Computed values of mean nearest-neighbour distance and surface energy for films with (10-10) faces

The following table contains calculated mean nearest-neighbour distance and surface energy for 13 films with (10-10) faces. The calculations used PET-OMat-S as implemented in UPET.

| crystal | crystal structure | film | mean nearest-neighbour distance (Å) | surface energy (J/m²) |
|---|---|---|---|---|
| InNi3(10-10) | P6_3/mmc | 13.7 Å | 2.511 | 1.285 |
| CoF3(10-10) | R-3c | 4.4 Å | 1.844 | 0.218 |
| Co(10-10) | P6_3/mmc | 8.6 Å | 2.438 | 2.272 |
| ZnCo(10-10) | NiAs type | 9.0 Å | 2.470 | 1.073 |
| TaN(10-10) | P-62m | 12.0 Å | 2.085 | 2.117 |
| AlAs(10-10) | wurtzite | 10.3 Å | 2.442 | 0.631 |
| MgGaAu2(10-10) | P6_3/mmc | 7.6 Å | 2.689 | 1.001 |
| GaP(10-10) | wurtzite | 6.7 Å | 2.322 | 0.628 |
| Sr(10-10) | hcp | 3.6 Å | 4.259 | 0.363 |
| NiPt(10-10) | R-3m | 3.9 Å | 2.492 | 1.940 |
| NiSe(10-10) | NiAs type | 9.5 Å | 2.458 | 0.449 |
| ScAl2Ga3N6(10-10) | P31m | 14.6 Å | 1.909 | 1.907 |
| Ta2GaC(10-10) | P6_3/mmc | 13.4 Å | 2.308 | 2.721 |

Of the crystals listed, Sr(10-10) has the largest mean nearest-neighbour distance (4.259 Å) and CoF3(10-10) the smallest (1.844 Å). In this table the surface energy and the mean nearest-neighbour distance show no clear relation.